### Crystals that contain germanium: estimated Vickers hardness, minimum direct gap and bulk modulus

Below are the estimated Vickers hardness, minimum direct gap and bulk modulus of 11 crystals that contain germanium. All values were calculated with PBEsol, using the unnamed plane-wave code.

\begin{tabular}{lrrr}
\hline
crystal & estimated Vickers hardness (GPa) & minimum direct gap (eV) & bulk modulus (GPa) \\
\hline
SiGe (P2\_1) & 8.1 & 0.8 & 68.59 \\
Si2GeSn (P31m) & 6.8 & 0.3 & 70.57 \\
Si3Ge11 (R3m) & 7.9 & 0.3 & 73.44 \\
SiGe3 (P-4m2) & 8.0 & 0.6 & 74.76 \\
Si5Ge6Sn (C2) & 7.8 & 0.5 & 75.25 \\
Si9Ge5 (R3m) & 8.8 & 0.8 & 84.80 \\
Si3Ge (P-4m2) & 8.9 & 0.5 & 87.62 \\
Si7Ge (Pmm2) & 9.1 & 0.5 & 90.77 \\
Si4GeSnN8 (Pm) & 12.4 & 2.9 & 198.65 \\
Si2GeN4 (Pm) & 15.5 & 3.7 & 221.13 \\
GeC7 (P-43m) & 48.3 & 2.4 & 334.99 \\
\hline
\end{tabular}

In most cases, a crystal whose estimated Vickers hardness is higher also has a larger minimum direct gap. An exception: Si7Ge, with a higher estimated Vickers hardness than SiGe (9.1 GPa against 8.1 GPa), has a minimum direct gap of 0.5 eV, which is smaller than the 0.8 eV of SiGe. The same deviation also occurs for Si3Ge and SiGe3. With 8.9 GPa, Si3Ge has the higher estimated Vickers hardness of the two (SiGe3: 8.0 GPa), yet its minimum direct gap of 0.5 eV is smaller than the 0.6 eV of SiGe3.